**Computed values of maximum shift of a host atom, outward shift of the neighbours and defect formation energy for point defects in crystals that contain zinc**

For 9 point defects in crystals that contain zinc, the maximum shift of a host atom, outward shift of the neighbours and defect formation energy were calculated with PET-OMat-S using UPET 0.3.1. The results are collected in the following table.

| crystal | crystal structure | defect | max. shift of a host atom (Å) | mean outward shift of neighbours (Å) | defect formation energy (eV) |
|---|---|---|---|---|---|
| Zn4TeSe3 | P-43m | Se-on-Te antisite, cell of 32 atoms | 0.127 | -0.13 | -0.57 |
| ZnIn2S4 | – | In-on-Zn antisite, sheet, cell of 28 atoms | 0.273 | 0.13 | -0.45 |
| ZnCdTeSe | Cm | Zn-on-Cd antisite, +2.25% biaxial strain in the (11-20) plane, cell of 32 atoms | 0.150 | -0.15 | 0.06 |
| MgZn2 | cubic Laves | Zn vacancy, cell of 23 atoms | 0.097 | -0.09 | 0.17 |
| TiZn3AgP4 | P-43m | P-on-Ti antisite, cell of 36 atoms | 0.255 | -0.11 | 1.16 |
| Ta4Zn5 | I4/mmm | Ta vacancy, cell of 26 atoms | 0.233 | -0.05 | 2.21 |
| MgZn5Te3S3 | P3m1 | Zn-on-Te antisite (site 3 of 3), cell of 36 atoms | 0.182 | -0.10 | 2.88 |
| Zn3Se2S | P6_3mc | Zn vacancy (next to 4 Se), cell of 35 atoms | 0.152 | -0.12 | 2.89 |
| ZnCdO2 | P3m1 | Cd vacancy (site 3 of 3), cell of 35 atoms | 0.318 | 0.14 | 4.62 |

There is a general tendency for the outward shift of the neighbours to be larger in crystals whose maximum shift of a host atom is larger. The tendency does not hold for the Zn vacancy in Zn3Se2S and the Zn vacancy in MgZn2. Although the maximum shift of a host atom of the Zn vacancy in Zn3Se2S is larger (0.152 Å, compared with 0.097 Å), its outward shift of the neighbours of -0.12 Å is smaller than the -0.09 Å of the Zn vacancy in MgZn2.

The 3 crystals that contain selenium have a mean maximum shift of a host atom of 0.143 Å, the remaining ones a mean of 0.226 Å. The Cd vacancy in ZnCdO2 shows the largest maximum shift of a host atom, 0.318 Å, whereas the Zn vacancy in MgZn2 shows the smallest, 0.097 Å. The energies listed are those of neutral defects, referenced to atoms exchanged with the pure elements.